This table gives calculated values of the density of states near the Fermi level and work function for 9 films that contain titanium. The calculations used vdW-DF-C09 and were carried out in SIESTA. The calculations rest on crystal structures obtained beforehand by relaxation with PBEsol.

```
crystal           crystal structure                    film  DOS within 0.2 eV of the Fermi level (states/eV per atom)  work function (eV)
ZrTi5N6(100)                   C2/m                  12.8 Å                                                       0.41                 3.0
TiN(001)                  rock salt                  14.7 Å                                                       0.44                 2.9
Ti2FeS4(001)                   C2/m                  15.2 Å                                                       0.49                 5.0
Ti3Ir3S2O10(100)                  –  10 Å, S at the surface                                                       0.61                 6.2
HfTiSi4(010)                   Amm2                   7.2 Å                                                       0.64                 4.4
Ti2SiGe(010)                   Cmmm                   6.5 Å                                                       0.66                 3.5
Ti2Mo2CN(100)                 I-4m2                   4.2 Å                                                       0.75                 3.6
TiMoN(110)                   I4_1md                   4.4 Å                                                       1.01                 3.4
Ti2Ga(10-10)               P6_3/mmc                   7.8 Å                                                       1.57                 3.7
```

The largest work function in the table belongs to Ti3Ir3S2O10(100), with 6.2 eV. The smallest work function is that of TiN(001), with 2.9 eV. In the present set, the work function offers no clear indication of the density of states near the Fermi level. On average, the work function is 3.2 eV for the 4 crystals that contain nitrogen and 4.6 eV for the others.